Crystals that contain molybdenum and their calculated mean nearest-neighbour distance, phonon-limited resistivity at 300 K and electron mean free path at 300 K

The following table reports calculated mean nearest-neighbour distance, phonon-limited resistivity at 300 K and electron mean free path at 300 K for 13 crystals that contain molybdenum. The calculations were made with r2SCAN, and the unnamed code was used throughout.

```
crystal               mean nearest-neighbour distance (Å)  resistivity from phonons at 300 K (μΩ cm)  electron mean free path at 300 K (nm)
TiMo3 (Fm-3m)                                      2.7238                                       8.60                                      8
Ti3Rh2Mo (P4/mmm)                                  2.6639                                      29.02                                      6
NbMo3 (Fm-3m)                                      2.7573                                       5.83                                     14
HfTi2MoN4 (Pmm2)                                   2.1453                                      54.64                                      3
Ta5Mo3 (P4/mmm)                                    2.7670                                      11.69                                      7
WMo3N4 (P-3m1)                                     2.1514                                      17.81                                      5
ZrMo2 (cubic Laves)                                2.8384                                      13.07                                     10
Ta3MoSi2 (Fmm2)                                    2.5787                                      51.39                                      3
TaMo2 (CdI2 type)                                  2.7476                                       4.83                                     18
TiAlMo2C2 (P6_3/mmc)                               2.2314                                      54.70                                      3
TaWMoP3 (P-6)                                      2.4709                                      20.57                                     11
NbVMo2 (P4/mmm)                                    2.7218                                       5.38                                     13
TaMo (CsCl type)                                   2.7847                                       4.70                                     16
```

Taken as a whole, the table shows a lower phonon-limited resistivity at 300 K for crystals whose mean nearest-neighbour distance is larger. An exception is found in ZrMo2 and TaMo2. The mean nearest-neighbour distance of ZrMo2 is larger (2.8384 Å against 2.7476 Å), but its phonon-limited resistivity at 300 K, at 13.07 μΩ cm, is higher than that of TaMo2, at 4.83 μΩ cm. The values of mean nearest-neighbour distance lie between 2.1453 Å, found for HfTi2MoN4, and 2.8384 Å, found for ZrMo2.